Entries: 10 point defects in crystals that contain oxygen. For each, distance to the site's neighbours and change in volume per atom as calculated with PET-OMat-S (UPET).

```
crystal    crystal structure                      defect  mean distance to neighbours (Å)  change in volume (%)
TiO2                  rutile                    12.5% Br                           2.5365                 15.79
Ta3VO10                   Pm                      10% Cl                           2.3938                  6.77
Al2CO                   Ima2  Se-doped, cell of 32 atoms                           2.3540                  5.85
LuYO3                   P3m1                    16.7% Zr                           2.2798                 -0.34
ZnO                rock salt                     6.25% Y                           2.2618                  3.68
Ba2TiSnO6               Amm2                     8.33% F                           2.2211                  3.95
HfO2                  P2_1/c                      25% Cu                           2.1601                 -2.20
HfTi3O8                P-4m2                    16.7% Nb                           2.0183                  2.11
MgTi2CdO6                 R3  Ta-doped, cell of 40 atoms                           2.0164                  0.78
Ti3PbO8                 Cmmm  Al-doped, cell of 48 atoms                           1.9609                 -2.54
```

The largest change in volume per atom belongs to TiO2 with 12.5% Br (15.79 %) and the smallest to Al-doped Ti3PbO8 (-2.54 %). Where the distance to the site's neighbours is larger, the change in volume per atom is mostly larger too. LuYO3 with 16.7% Zr and Ba2TiSnO6 with 8.33% F go against the trend. Distance to the site's neighbours: 2.2798 Å and 2.2211 Å. Change in volume per atom: -0.34 % and 3.95 %, so the change in volume per atom of LuYO3 with 16.7% Zr is smaller.